Calculation of distance to the site's neighbours, maximum gap near the Fermi level and change in volume per atom for bromine-doped crystals

For 11 bromine-doped crystals, the distance to the site's neighbours, maximum gap near the Fermi level and change in volume per atom were calculated with the unnamed code at the PBE level. The results are given in the table.

```
crystal     crystal structure                                                                defect  mean distance to neighbours (Å)  max. gap near the Fermi level (eV)  change in volume (%)
Mg3Zn2O5                 R-3m                                            Br-doped, cell of 40 atoms                           2.4674                               2.068                   6.3
Ga2S3                      Cc                                            Br-doped, cell of 30 atoms                           2.5031                               1.208                   3.0
GaCuSeS                    Cc  Br-doped, +0.75% biaxial strain in the (001) plane, cell of 32 atoms                           2.7024                               0.224                   2.6
Zn2Cd2SeS3               P3m1                                            Br-doped, cell of 32 atoms                           2.8160                               0.562                   3.5
RbCa2AsSe               I-4m2                                            Br-doped, cell of 25 atoms                           2.9029                               0.213                   1.1
Ge4Te3S                    Cm                                            Br-doped, cell of 32 atoms                           2.9826                               0.407                   1.0
CdTe                 wurtzite                                            Br-doped, cell of 36 atoms                           2.9991                               0.582                   0.9
PbS                 rock salt                                            Br-doped, cell of 32 atoms                           3.1806                               0.364                   1.5
CaTe                rock salt                                            Br-doped, cell of 32 atoms                           3.2495                               1.655                  -1.0
KSbSe2                   P2/c                                            Br-doped, cell of 32 atoms                           3.2593                               0.822                  -0.7
BaIF                   P4/nmm                                            Br-doped, cell of 24 atoms                           3.9982                               4.100                  -1.6
```

The largest change in volume per atom in the table is found for Br-doped Mg3Zn2O5 (6.3 %), and the smallest for Br-doped BaIF (-1.6 %). Where the change in volume per atom is larger, the distance to the site's neighbours is mostly smaller. Not every pair fits. For Br-doped PbS the change in volume per atom is 1.5 % and the distance to the site's neighbours is 3.1806 Å. For Br-doped Ge4Te3S they are 1.0 % and 2.9826 Å. The distance to the site's neighbours of Br-doped PbS is larger, although its change in volume per atom is larger.